# Computed formation energy and mean nearest-neighbour distance for crystals that contain zirconium

The table lists the formation energy and mean nearest-neighbour distance of 12 crystals that contain zirconium, calculated with PBE+D3(BJ) in VASP. The mean atomic mass is included for reference. It is derived from the formula rather than from the calculations.

```
crystal,formation energy (eV/atom),mean atomic mass (u),mean nearest-neighbour distance (Å)
ZrPt4Se10 (P-3m1),-0.570,110.75,2.5556
ZrSnTe2Se2 (P2/m),-0.625,103.85,2.7937
ZrAg2WS4 (P3m1),-0.710,77.38,2.4649
Zr2Te3Se (P-6m2),-0.862,107.37,2.8546
ZrSiTe (P4/nmm),-0.887,82.30,2.7675
ZrHfTe2Se2 (C2/m),-1.076,113.81,2.7364
ZrTeSe (Pm),-1.095,99.27,2.7487
Zr4Te2Se5S (Pm),-1.128,87.25,2.6878
Zr5Se8S2 (P-3m1),-1.406,76.80,2.6508
Zr2Br7Cl (P1),-1.669,77.72,2.5371
ZrBr2Cl2 (P2),-1.774,64.39,2.4664
ZrHfSi2O8 (C2/m),-2.962,37.82,1.7873
```

- The highest formation energy in the table belongs to ZrPt4Se10 (-0.570 eV/atom), the lowest formation energy to ZrHfSi2O8 (-2.962 eV/atom).
- A higher formation energy is, for most entries, accompanied by a higher mean atomic mass.
- ZrAg2WS4 and ZrTeSe run counter to this tendency. With -0.710 eV/atom, ZrAg2WS4 has a higher formation energy than ZrTeSe with -1.095 eV/atom, but a lower mean atomic mass: 77.38 u compared with 99.27 u.
- Separating the 7 crystals that contain selenium from the others gives mean formation energies of -0.966 eV/atom and -1.600 eV/atom, respectively.